### Calculated density of states near the Fermi level, mean nearest-neighbour distance, maximum zone-centre phonon frequency without LO shift and minimum optical phonon frequency for crystals that contain tellurium

This table holds calculated values of density of states near the Fermi level, mean nearest-neighbour distance, maximum zone-centre phonon frequency without LO shift and minimum optical phonon frequency for 10 crystals that contain tellurium. The calculations used LDA and were run in the unnamed code.

```
crystal   structure  DOS within 0.2 eV of the Fermi level (states/eV per atom)  mean nearest-neighbour distance (Å)  max. phonon at Γ, no LO shift (cm⁻¹)  min. optical phonon at Γ (cm⁻¹)
AlBiTeO2       I4mm                                                        0.1                                2.236                                622.70                             79.4
TiSnTeO2       Pmm2                                                        0.1                                2.183                                796.72                           −152.9
GaBiTeO2       I4mm                                                        0.2                                2.321                                491.06                             36.9
Sc2Te2Se      I-4m2                                                        0.2                                2.703                                299.20                            −43.8
HfTe2     CdI2 type                                                        0.3                                2.837                                185.32                            106.0
PtTe2     CdI2 type                                                        0.4                                2.681                                173.21                            108.6
CoPdTe4        P2/m                                                        0.4                                2.532                                251.49                             88.6
RhTe2     CdI2 type                                                        0.5                                2.619                                202.62                            120.7
NbTe      NiAs type                                                        0.7                                2.772                                215.73                            132.3
VTe2      CdI2 type                                                        0.8                                2.640                                303.73                            112.9
```

No crystal in the table exceeds the mean nearest-neighbour distance of HfTe2, and none falls below that of TiSnTeO2. The table shows a tendency for the mean nearest-neighbour distance to drop as the maximum zone-centre phonon frequency without LO shift rises. An exception appears between Sc2Te2Se (maximum zone-centre phonon frequency without LO shift 299.20 cm⁻¹, mean nearest-neighbour distance 2.703 Å) and RhTe2 (maximum zone-centre phonon frequency without LO shift 202.62 cm⁻¹, mean nearest-neighbour distance 2.619 Å). The maximum zone-centre phonon frequency without LO shift is higher for Sc2Te2Se, but its mean nearest-neighbour distance is larger. In the phonon table, imaginary frequencies are written as negative numbers. Their presence means that this form of the structure is not stable.